## Calculated formation energy and maximum atomic spin moment for crystals of four elements

Below are formation energy and maximum atomic spin moment of 11 crystals of four elements. None of the values is measured. They were computed in VASP with PBEsol. Unlike the other columns, the mean atomic mass is taken from the formula.

| crystal | structure | formation energy (eV/atom) | max. spin moment of an atom (μB) | mean atomic mass (u) |
|---|---|---|---|---|
| Sr2TiRuO6 | I4/m | -2.62 | 1.328 | 42.0 |
| Li2NiCuO4 | Imma | -1.26 | 0.383 | 25.0 |
| MnFeCo3Pd3 | Amm2 | 0.03 | 3.397 | 75.9 |
| MnFe2Ni12Pd | R-3m | -0.04 | 3.027 | 61.1 |
| Ba2VSiO6 | P4/mmm | -2.77 | 0.967 | 45.0 |
| GdScCuO4 | Cmcm | -2.69 | 6.768 | 47.1 |
| MgCr2NiO8 | C2/m | -1.84 | 1.385 | 26.2 |
| Cs4LiFeBr8 | P4/mmm | -1.40 | 2.558 | 88.1 |
| Cr2FeCoO6 | R3 | -1.56 | 3.641 | 31.5 |
| Hf2CoNiSi2 | R3m | -0.73 | 0.264 | 88.5 |
| FeCoAuPd | Pmmm | 0.07 | 3.010 | 104.5 |

No clear trend links the mean atomic mass to the maximum atomic spin moment here.

The results do not establish that every crystal can be made. Some exist only on paper.